For 17 crystals of space group P4/nmm, the volume per atom, maximum zone-centre phonon frequency without LO shift, formation energy and minimum optical phonon frequency were calculated with PET-OMat-S, using UPET, and the results are collected in the following table.

```json
[
  {"crystal": "CaHfN2", "volume per atom (Å³)": 15.91, "max. phonon at Γ, no LO shift (cm⁻¹)": 731, "formation energy (eV/atom)": -1.4859, "min. optical phonon at Γ (cm⁻¹)": -40},
  {"crystal": "LaVBN", "volume per atom (Å³)": 14.17, "max. phonon at Γ, no LO shift (cm⁻¹)": 962, "formation energy (eV/atom)": -0.8176, "min. optical phonon at Γ (cm⁻¹)": 103},
  {"crystal": "ThAl2Au2", "volume per atom (Å³)": 20.38, "max. phonon at Γ, no LO shift (cm⁻¹)": 332, "formation energy (eV/atom)": -0.7284, "min. optical phonon at Γ (cm⁻¹)": 58},
  {"crystal": "SrMnP2", "volume per atom (Å³)": 19.05, "max. phonon at Γ, no LO shift (cm⁻¹)": 388, "formation energy (eV/atom)": -0.7203, "min. optical phonon at Γ (cm⁻¹)": -367},
  {"crystal": "HfTiSi", "volume per atom (Å³)": 17.27, "max. phonon at Γ, no LO shift (cm⁻¹)": 339, "formation energy (eV/atom)": -0.7191, "min. optical phonon at Γ (cm⁻¹)": 98},
  {"crystal": "NaSrP", "volume per atom (Å³)": 33.26, "max. phonon at Γ, no LO shift (cm⁻¹)": 260, "formation energy (eV/atom)": -0.6420, "min. optical phonon at Γ (cm⁻¹)": 54},
  {"crystal": "PtSi", "volume per atom (Å³)": 14.93, "max. phonon at Γ, no LO shift (cm⁻¹)": 373, "formation energy (eV/atom)": -0.5943, "min. optical phonon at Γ (cm⁻¹)": 92},
  {"crystal": "CrBrCl", "volume per atom (Å³)": 22.76, "max. phonon at Γ, no LO shift (cm⁻¹)": 194, "formation energy (eV/atom)": -0.5393, "min. optical phonon at Γ (cm⁻¹)": -157},
  {"crystal": "LiMgSb", "volume per atom (Å³)": 21.60, "max. phonon at Γ, no LO shift (cm⁻¹)": 350, "formation energy (eV/atom)": -0.5060, "min. optical phonon at Γ (cm⁻¹)": 48},
  {"crystal": "BaZn2Ga2", "volume per atom (Å³)": 22.87, "max. phonon at Γ, no LO shift (cm⁻¹)": 161, "formation energy (eV/atom)": -0.3400, "min. optical phonon at Γ (cm⁻¹)": 48},
  {"crystal": "NaFeAs", "volume per atom (Å³)": 18.09, "max. phonon at Γ, no LO shift (cm⁻¹)": 276, "formation energy (eV/atom)": -0.2737, "min. optical phonon at Γ (cm⁻¹)": 124},
  {"crystal": "MgAuBi", "volume per atom (Å³)": 24.73, "max. phonon at Γ, no LO shift (cm⁻¹)": 185, "formation energy (eV/atom)": -0.1980, "min. optical phonon at Γ (cm⁻¹)": -38},
  {"crystal": "NaHgSb", "volume per atom (Å³)": 28.73, "max. phonon at Γ, no LO shift (cm⁻¹)": 145, "formation energy (eV/atom)": -0.1703, "min. optical phonon at Γ (cm⁻¹)": 38},
  {"crystal": "MgMnSb2", "volume per atom (Å³)": 22.09, "max. phonon at Γ, no LO shift (cm⁻¹)": 199, "formation energy (eV/atom)": -0.0023, "min. optical phonon at Γ (cm⁻¹)": -54},
  {"crystal": "InBi", "volume per atom (Å³)": 31.42, "max. phonon at Γ, no LO shift (cm⁻¹)": 129, "formation energy (eV/atom)": 0.0190, "min. optical phonon at Γ (cm⁻¹)": 31},
  {"crystal": "Cr4GaIn", "volume per atom (Å³)": 13.72, "max. phonon at Γ, no LO shift (cm⁻¹)": 298, "formation energy (eV/atom)": 0.1287, "min. optical phonon at Γ (cm⁻¹)": 58},
  {"crystal": "CuAuAs", "volume per atom (Å³)": 17.24, "max. phonon at Γ, no LO shift (cm⁻¹)": 221, "formation energy (eV/atom)": 0.1545, "min. optical phonon at Γ (cm⁻¹)": 28}
]
```

- Crystals with a higher maximum zone-centre phonon frequency without LO shift tend, on the whole, to have a smaller volume per atom.
- SrMnP2 departs from this trend. Its maximum zone-centre phonon frequency without LO shift is higher than that of Cr4GaIn (388 cm⁻¹ against 298 cm⁻¹), yet its volume per atom is larger (19.05 Å³ against 13.72 Å³).
- Within this set, the largest volume per atom belongs to NaSrP (33.26 Å³), while the smallest volume per atom is found for Cr4GaIn (13.72 Å³).
- A mean volume per atom of 26.69 Å³ is found for the 3 crystals that contain sodium, as against 19.87 Å³ for the rest of the table.

The table follows the common practice of reporting imaginary phonon frequencies as negative values. A structure with one or more of these is not stable in the form considered.